# Gallium-doped crystals and their calculated change in volume per atom, density of states near the Fermi level and substitution energy

Calculations with PBEsol in VASP 6.6.1 yielded the change in volume per atom, density of states near the Fermi level and substitution energy of 12 gallium-doped crystals, which are listed below.

```
crystal     crystal structure                      defect  change in volume (%)  DOS within 0.4 eV of the Fermi level (states/eV per atom)  substitution energy (eV)
Cd                        hcp  Ga-doped, cell of 36 atoms                   0.0                                                        0.3                       0.3
CoSi2                fluorite  Ga-doped, cell of 24 atoms                   1.1                                                        0.4                       0.8
YAgGe                   P-62m  Ga-doped, cell of 27 atoms                   0.2                                                        0.2                       0.7
Al2CoNi                P4/mmm  Ga-doped, cell of 32 atoms                   2.0                                                        0.5                       1.8
TiNbAl2Ru4             P4/mmm  Ga-doped, cell of 32 atoms                   0.0                                                        0.6                       0.5
Cr2AlC               P6_3/mmc  Ga-doped, cell of 32 atoms                  −0.1                                                        0.8                       0.1
Ni2MoSi3                  R3m  Ga-doped, cell of 24 atoms                   0.8                                                        0.5                       0.1
Mg                        fcc  Ga-doped, cell of 27 atoms                  −1.5                                                        0.4                      −0.3
La4Pb3                  I-43d  Ga-doped, cell of 28 atoms                  −1.2                                                        0.8                       0.7
Al7Co                    P2/m  Ga-doped, cell of 32 atoms                   0.0                                                        0.5                       0.0
NaLi6Sc                  R-3m  Ga-doped, cell of 32 atoms                  −1.5                                                        0.7                      −1.6
Hf4Al3                 P6/mmm  Ga-doped, cell of 28 atoms                  −0.4                                                        0.5                      −0.3
```

For the 3 crystals that contain cobalt, the mean change in volume per atom amounts to 1.0 %. The remaining crystals average −0.4 %. Crystals with a higher substitution energy tend to have a larger change in volume per atom as well. One departure from the trend involves Ga-doped La4Pb3 and Ga-doped Ni2MoSi3: Ga-doped La4Pb3 has the higher substitution energy of the two (0.7 eV versus 0.1 eV) but the smaller change in volume per atom (−1.2 % versus 0.8 %). All defects are neutral, and their energies refer to the exchange of atoms with the pure elements.